### Table of density and lattice parameter a for crystals of space group Pmm2 that contain arsenic

The table below lists the density and lattice parameter a of 10 crystals of space group Pmm2 that contain arsenic, as calculated with PET-OMat-S+D3(BJ) in UPET. The mean atomic mass did not come from the calculations. It was obtained directly from the formula of each crystal.

```json
[
  {"crystal": "Al5GaAs6", "density (g/cm³)": 3.97, "mean atomic mass (u)": 55, "a (Å)": 4.0120},
  {"crystal": "AlGaAsP", "density (g/cm³)": 3.92, "mean atomic mass (u)": 51, "a (Å)": 3.9353},
  {"crystal": "SrPbAsI", "density (g/cm³)": 4.53, "mean atomic mass (u)": 124, "a (Å)": 4.3884},
  {"crystal": "In3AsP2", "density (g/cm³)": 5.02, "mean atomic mass (u)": 80, "a (Å)": 4.2176},
  {"crystal": "Al3AsP2", "density (g/cm³)": 2.86, "mean atomic mass (u)": 36, "a (Å)": 3.9056},
  {"crystal": "SrCaAsI", "density (g/cm³)": 3.15, "mean atomic mass (u)": 82, "a (Å)": 4.8471},
  {"crystal": "AlGaSbAs", "density (g/cm³)": 4.71, "mean atomic mass (u)": 73, "a (Å)": 4.1874},
  {"crystal": "CaMgAsI", "density (g/cm³)": 3.11, "mean atomic mass (u)": 67, "a (Å)": 4.5026},
  {"crystal": "GaInAsP", "density (g/cm³)": 4.99, "mean atomic mass (u)": 73, "a (Å)": 4.0596},
  {"crystal": "GaIn3AsP3", "density (g/cm³)": 4.88, "mean atomic mass (u)": 73, "a (Å)": 4.1138}
]
```

The table showed a tendency for the lattice parameter a to be larger in crystals where the mean atomic mass was higher. One exception was In3AsP2, whose mean atomic mass of 80 u was higher than the 67 u of CaMgAsI, while its lattice parameter a, 4.2176 Å, was smaller than that of CaMgAsI, 4.5026 Å. Splitting the table gave a mean lattice parameter a of 4.5794 Å for the 3 crystals that contain iodine and of 4.0616 Å for the others.